Formation energy and minimum direct gap of selected crystals of two elements

Calculated values of formation energy and minimum direct gap are tabulated for 12 crystals of two elements. The method is PW91 and the program SIESTA 5.4.2. Unlike the other columns, the mean atomic mass comes directly from the formula.

| crystal | mean atomic mass (u) | formation energy (eV/atom) | minimum direct gap (eV) |
|---|---|---|---|
| Lu2O3 (P-3m1) | 79.59 | −3.584 | 3.695 |
| SiSn (zinc blende) | 73.40 | 0.152 | 0.327 |
| CaBr2 (Pnnm) | 66.63 | −2.304 | 4.556 |
| Mg3Sb2 (P-3m1) | 63.29 | −0.395 | 1.055 |
| SrF2 (fluorite) | 41.87 | −4.183 | 6.929 |
| Si9Sn (I-4m2) | 37.15 | 0.062 | 0.325 |
| Si9Ge (I-4m2) | 32.54 | 0.007 | 0.567 |
| Mg3P2 (P-3m1) | 26.97 | −0.688 | 1.685 |
| Al2O3 (C2/m) | 20.39 | −3.032 | 4.685 |
| Si3N4 (P31c) | 20.04 | −1.218 | 4.612 |
| SiO2 (P3_221) | 20.03 | −2.743 | 6.020 |
| CO2 (P6_422) | 14.67 | −0.602 | 5.990 |

The formation energy ranges from −4.183 eV/atom for SrF2 to 0.152 eV/atom for SiSn. On the whole, the formation energy is lower where the minimum direct gap is larger. CO2 and Lu2O3 go against this: CO2 has the larger minimum direct gap (5.990 eV against 3.695 eV), yet its formation energy is higher (−0.602 eV/atom against −3.584 eV/atom). The minimum direct gap hardly differs between SiO2 and CO2 (6.020 eV, 5.990 eV), while the formation energy does: −2.743 eV/atom against −0.602 eV/atom. The mean formation energy is −2.490 eV/atom over the 4 crystals that contain oxygen and −1.071 eV/atom over the remainder.